**Formation energy and volume per atom of crystals that contain aluminium**

The calculations used MACE-MPA-0 in MACE and cover 11 crystals that contain aluminium. For each, the table gives the formation energy and volume per atom.

| crystal | formation energy (eV/atom) | volume per atom (Å³) |
|---|---|---|
| Y2ScAlO6 (P-6m2) | -3.52 | 13.0 |
| Al7GaAg4 (R3m) | 0.01 | 19.2 |
| Nb6AlIn (Pm-3) | -0.11 | 18.3 |
| LaTiAl2O6 (I-42m) | -3.09 | 10.3 |
| YScAl2N4 (Pmmm) | -1.22 | 11.2 |
| La2YAlO6 (P-6m2) | -3.44 | 15.5 |
| La2LuAlO6 (P-6m2) | -3.47 | 15.0 |
| Al3P2N (Pm) | -0.74 | 16.6 |
| LaAl6 (Pm-3m) | 0.60 | 31.4 |
| Al3Ir (R-3m) | -0.35 | 15.2 |
| MgAl (CsCl type) | 0.06 | 19.5 |

The volume per atom mostly increases with the formation energy, so a higher formation energy usually means a larger volume per atom. A departure from this pattern appears for LaTiAl2O6 and Y2ScAlO6. The formation energy is higher for LaTiAl2O6 (-3.09 eV/atom) than for Y2ScAlO6 (-3.52 eV/atom), yet the volume per atom is smaller for LaTiAl2O6 (10.3 Å³) than for Y2ScAlO6 (13.0 Å³). Separating the 4 crystals that contain oxygen from the rest gives mean volume per atom values of 13.4 Å³ and 18.8 Å³, respectively.

Calculations such as these cannot show whether every crystal in the set can be made. Some are known only on paper.